## Calculated Fermi velocity and density of crystals that contain antimony

Here we collect calculated values of the Fermi velocity and density for 12 crystals that contain antimony. Every value comes from LDA calculations run in SIESTA.

```
crystal,mean Fermi velocity (×10⁵ m/s),density (g/cm³)
InSb (I-4m2),12.2,7.4
In3Sb (Pmm2),8.9,7.6
AuSbTe2 (R3m),8.8,9.1
BSbP2 (P-4m2),7.9,4.6
MnNiSb (half-Heusler),7.7,8.2
SnSbF (P-6m2),7.0,7.3
Cu3Sb (Fm-3m),6.7,9.2
InBSb2 (R3m),4.5,6.0
NbSbCl (R3m),4.5,6.3
AgSbSe2 (P4/mmm),4.4,7.1
CrSb (NiAs type),4.3,7.6
NbSbI (P3m1),3.5,7.4
```

For the Fermi velocity, the extremes are InSb (12.2 ×10⁵ m/s) and NbSbI (3.5 ×10⁵ m/s), the former being the highest and the latter the lowest. Knowing the density of a crystal here tells us little about its Fermi velocity. Although SnSbF and NbSbI are almost matched in density (7.3 g/cm³ versus 7.4 g/cm³), they are well apart in Fermi velocity (7.0 ×10⁵ m/s versus 3.5 ×10⁵ m/s). Of the crystals in the table, 3 contain indium. Their Fermi velocity averages 8.5 ×10⁵ m/s, against 6.1 ×10⁵ m/s for the others.